Calculations with PBE in SIESTA give the volume per atom and formation energy of the 10 crystals that contain silicon listed in the table below.

```
crystal         structure  volume per atom (Å³)  formation energy (eV/atom)
SiSnC                P3m1                18.985                      1.0009
Si4Ge2Sn3C3            Cm                18.990                      0.4882
Si5Sn2Pb               Pm                26.683                      0.2059
CoAuSi2            Pmn2_1                14.476                     -0.0697
CoNi3SiGe3             Pm                13.281                     -0.2824
NbNiSi       half-Heusler                15.290                     -0.3750
MgSiGeSnN4             P1                13.181                     -0.4659
Mg4SiSn3N8           P3m1                13.809                     -0.4862
Ir4Si3Ge               Pm                14.891                     -0.5369
ScAl2GaSiO8            Cm                10.250                     -2.6819
```

The formation energy spans a range from -2.6819 eV/atom for ScAl2GaSiO8 up to 1.0009 eV/atom for SiSnC. On the whole, the volume per atom is larger where the formation energy is higher. This is a tendency, not a strict law. The tendency does not hold for CoNi3SiGe3 and Ir4Si3Ge. Here the crystal with the higher formation energy, CoNi3SiGe3 (-0.2824 eV/atom against -0.5369 eV/atom), has the smaller volume per atom: 13.281 Å³ against 14.891 Å³. Averaged over the 5 crystals that contain tin, the formation energy comes to 0.1486 eV/atom, compared with -0.7892 eV/atom for the rest.